The table lists maximum shift of a host atom, defect formation energy and outward shift of the neighbours for 7 point defects in crystals that contain phosphorus. All values were calculated with PET-OMat-S in UPET 0.3.1.

| crystal | crystal structure | defect | max. shift of a host atom (Å) | defect formation energy (eV) | mean outward shift of neighbours (Å) |
|---|---|---|---|---|---|
| AlB4P5 | Cm | P vacancy (site 4 of 5), cell of 29 atoms | 0.412 | 5.1 | 0.311 |
| GaAlP2 | P3m1 | Al vacancy, cell of 35 atoms | 0.129 | 5.0 | −0.069 |
| Al2AsP | R3m | P vacancy, cell of 51 atoms | 0.440 | 3.9 | −0.083 |
| Al5As3P2 | R3m | Al-on-P antisite (site 2 of 2), cell of 70 atoms | 0.191 | 3.8 | 0.184 |
| WP2 | Cmc2_1 | P vacancy (5-fold site), cell of 35 atoms | 0.111 | 2.7 | 0.086 |
| Ga6Sb2As3P | Cm | Ga-on-As antisite (site 3 of 3), cell of 24 atoms | 0.086 | 1.4 | −0.025 |
| Al2InAsP2 | P3m1 | As-on-P antisite (next to 3 Al and 1 In), cell of 24 atoms | 0.084 | 0.2 | 0.059 |

The P vacancy in AlB4P5 has the highest defect formation energy in the table: 5.1 eV. The As-on-P antisite in Al2InAsP2 has the lowest: 0.2 eV. Sorting by maximum shift of a host atom roughly sorts by defect formation energy too. The crystals with a larger maximum shift of a host atom mostly show a higher defect formation energy. The P vacancy in Al2AsP goes against this trend. Its maximum shift of a host atom is larger than that of the P vacancy in AlB4P5, 0.440 Å against 0.412 Å. Yet its defect formation energy is lower, 3.9 eV against 5.1 eV. Mean defect formation energy: 2.3 eV for the 4 crystals that contain arsenic, 4.3 eV for all others. Each defect is neutral. Its energy counts atoms as exchanged with the pure elements.